### Computed effective electron mass and lattice parameter a across crystals of space group P3m1 that contain sulfur

Using GPAW with PBE, we computed the effective electron mass and lattice parameter a for a set of 9 crystals of space group P3m1 that contain sulfur, listed in the table that follows.

```
crystal     electron mass (mₑ)  a (Å)
Sc2CS                     1.21  3.803
NaLiAl2S4                 0.29  3.844
Zn3CdS4                   0.16  3.919
BeCd2SeS2                 0.15  3.984
Zn5CdSe3S3                0.12  4.002
MgZnCdS3                  0.18  4.014
MgS                       0.26  4.031
Mg6SeS5                   0.25  4.064
Mg3CdSe2S2                0.20  4.175
```

There is no clear link between the lattice parameter a and the effective electron mass in these results. Splitting the table helps here: crystals that contain cadmium (5 of them) average 0.16 mₑ in effective electron mass, the remaining ones 0.50 mₑ. The largest effective electron mass belongs to Sc2CS and the smallest effective electron mass to Zn5CdSe3S3, with 1.21 mₑ and 0.12 mₑ respectively.